# Crystals of three elements, with computed density of states near the Fermi level, density and mean nearest-neighbour distance

For 11 crystals of three elements, the density of states near the Fermi level, density and mean nearest-neighbour distance were calculated with r2SCAN, using the unnamed code, and the results are collected in the following table.

| crystal | DOS within 0.2 eV of the Fermi level (states/eV per atom) | density (g/cm³) | mean nearest-neighbour distance (Å) |
|---|---|---|---|
| TiTaN2 (P4/mmm) | 0.445 | 10.56 | 2.153 |
| HfNbC2 (I4_1/amd) | 0.259 | 10.38 | 2.275 |
| In3AgAu (C2) | 0.377 | 9.42 | 2.830 |
| NbRuN2 (P-3m1) | 0.552 | 8.73 | 2.116 |
| LaRhGe3 (I4mm) | 0.312 | 7.69 | 2.590 |
| ZrNb2C (P6_3/mmc) | 0.937 | 7.32 | 2.432 |
| Ti2Ni3S2 (R-3m) | 0.805 | 5.94 | 2.285 |
| Ti2GaN (P6_3/mmc) | 0.400 | 5.78 | 2.252 |
| ZrTi2C3 (Immm) | 0.134 | 5.53 | 2.195 |
| Ti4CN3 (Pm-3m) | 0.368 | 5.30 | 2.127 |
| CaNiGe (P4/nmm) | 0.690 | 4.97 | 2.594 |

The density of states near the Fermi level and the mean nearest-neighbour distance appear to vary independently of each other in this set. Of the crystals listed, In3AgAu has the largest mean nearest-neighbour distance (2.830 Å), while NbRuN2 has the smallest mean nearest-neighbour distance (2.116 Å).